Calculated lattice parameter a and density of crystals of space group Pm-3m that contain nitrogen

Below are 8 crystals of space group Pm-3m that contain nitrogen. Their lattice parameter a and density were calculated with LDA. The program was GPAW. Note the difference between the columns. The mean atomic mass follows from the formula, not from the calculations.

| crystal | a (Å) | mean atomic mass (u) | density (g/cm³) |
|---|---|---|---|
| Hf4C3N | 4.552 | 95.50 | 13.45 |
| InNi3N | 3.776 | 60.98 | 9.40 |
| Ba3BiN | 5.440 | 127.00 | 6.55 |
| Sr3BiN | 5.118 | 97.17 | 6.02 |
| Ca3BiN | 4.790 | 68.64 | 5.19 |
| Sr3SbN | 5.082 | 79.73 | 5.04 |
| ScAl3N4 | 4.151 | 22.74 | 4.22 |
| Sc3AlN | 4.326 | 35.17 | 3.61 |

Ba3BiN has the largest lattice parameter a, with 5.440 Å. InNi3N has the smallest, with 3.776 Å. As a rule, a larger lattice parameter a goes with a higher mean atomic mass in this table. Not every pair follows the trend. For Ca3BiN, the lattice parameter a is 4.790 Å and the mean atomic mass is 68.64 u. For Hf4C3N, they are 4.552 Å and 95.50 u. So Ca3BiN has the larger lattice parameter a but the lower mean atomic mass. The lattice parameter a rises steadily in the series Ca3BiN 4.790 Å, Sr3BiN 5.118 Å, Ba3BiN 5.440 Å. Here one element is replaced by heavier members of its group. 3 crystals in the table contain bismuth. Their mean lattice parameter a is 5.116 Å. The mean for the others is 4.377 Å.